Crystals that contain sulfur: volume per atom, Young's modulus, minimum optical phonon frequency and Poisson's ratio

For this exercise, 16 crystals that contain sulfur were calculated with SevenNet-0+D3(BJ) in SevenNet 0.13.0, and the table gives their volume per atom, Young's modulus, minimum optical phonon frequency and Poisson's ratio.

```
crystal            volume per atom (Å³)  Young's modulus (GPa)  min. optical phonon at Γ (cm⁻¹)  Poisson's ratio
GaInSeS2 (Cmc2_1)                  23.2                     40                            28.65            0.293
Ga4SeS3 (Cm)                       22.4                     35                            47.86            0.302
BiSbTe2S (R3m)                     29.8                     32                            35.98            0.387
AlGaS3 (Cm)                        18.8                     81                            72.96            0.323
Sn2Se3S (C2/m)                     24.2                     39                            22.92            0.324
Sn3Se4S2 (Cm)                      23.9                     39                            40.29            0.324
HfSnSe2S2 (Pm)                     23.0                     48                            59.16            0.288
ZnBe2Cd3S6 (P1)                    19.9                     68                            51.90            0.337
ZrSnS4 (P2/m)                      21.8                     45                            68.74            0.279
NaYSO (Pmm2)                       22.5                     26                            88.06            0.400
In6Se5S (Cm)                       29.2                     28                            23.40            0.340
Sn3Se4S2 (P-1)                     24.1                     37                            46.90            0.309
Bi2Sb2Te3S3 (R3m)                  28.4                     31                            13.43            0.380
Hf2SnS6 (C2/m)                     21.7                     57                            50.85            0.271
Zn5SeS4 (Imm2)                     20.1                     76                            60.79            0.329
Hf4SN4O (Cm)                       19.9                     39                            64.37            0.223
```

On the whole, the volume per atom decreases as the minimum optical phonon frequency increases. Check NaYSO and ZnBe2Cd3S6 for yourself. NaYSO has the higher minimum optical phonon frequency (88.06 cm⁻¹, against 51.90 cm⁻¹ for ZnBe2Cd3S6), yet its volume per atom (22.5 Å³) is larger than that of ZnBe2Cd3S6 (19.9 Å³). In this set, no crystal has a minimum optical phonon frequency above that of NaYSO (88.06 cm⁻¹), and none has one below that of Bi2Sb2Te3S3 (13.43 cm⁻¹).